### Crystals that contain germanium: mean nearest-neighbour distances

The mean nearest-neighbour distances shown here were obtained from optB88-vdW calculations in CP2K for 18 crystals that contain germanium. No calculation was needed for the mean atomic mass, as it was obtained from the formula of each crystal.

| crystal | mean nearest-neighbour distance (Å) | mean atomic mass (u) |
|---|---|---|
| SiGe (Imm2) | 2.414 | 50.36 |
| GeSnO2 (P4mm) | 2.170 | 55.83 |
| Si3Ge (P2/m) | 2.375 | 39.22 |
| Si3Ge2 (Imm2) | 2.394 | 45.90 |
| ZnGeS2 (P4mm) | 2.466 | 50.53 |
| Pt2SiGe (Pmma) | 2.521 | 122.72 |
| GeSn3O8 (P2/m) | 2.022 | 46.40 |
| GeSn6C5 (P3m1) | 2.254 | 70.41 |
| GeO2 (Fd-3m) | 1.733 | 34.88 |
| Ta2Si4Ge3C3 (P3m1) | 2.118 | 60.68 |
| Ti3GeO8 (P3m1) | 1.787 | 28.69 |
| HfTi2GeO8 (P3) | 1.800 | 39.57 |
| GeSb2Te4 (R3m) | 3.036 | 118.08 |
| PdPtGe2 (Pmc2_1) | 2.527 | 111.69 |
| SiGe3 (P-4m2) | 2.460 | 61.49 |
| Nb2Mo2Si5Ge3 (Amm2) | 2.682 | 61.34 |
| TiGe2 (Fddd) | 2.646 | 64.38 |
| ZrTiSi2Ge2 (F222) | 2.674 | 56.75 |

GeSb2Te4 had the largest mean nearest-neighbour distance of all the crystals, 3.036 Å, whereas the mean nearest-neighbour distance of GeO2 was the smallest, 1.733 Å. When the crystals were compared, those with a higher mean atomic mass mostly also had a larger mean nearest-neighbour distance. GeSn6C5 and ZnGeS2 went against this. With 70.41 u, GeSn6C5 had a higher mean atomic mass than ZnGeS2, which had 50.53 u. Even so, the mean nearest-neighbour distance of GeSn6C5, 2.254 Å, was smaller than that of ZnGeS2, 2.466 Å. With a mean atomic mass of 39.22 u, Si3Ge was almost level with HfTi2GeO8, which had 39.57 u. The mean nearest-neighbour distance of the two, however, was 2.375 Å and 1.800 Å, a clear difference. The calculations did not establish whether all of the crystals can be synthesised, and some of them are known only on paper.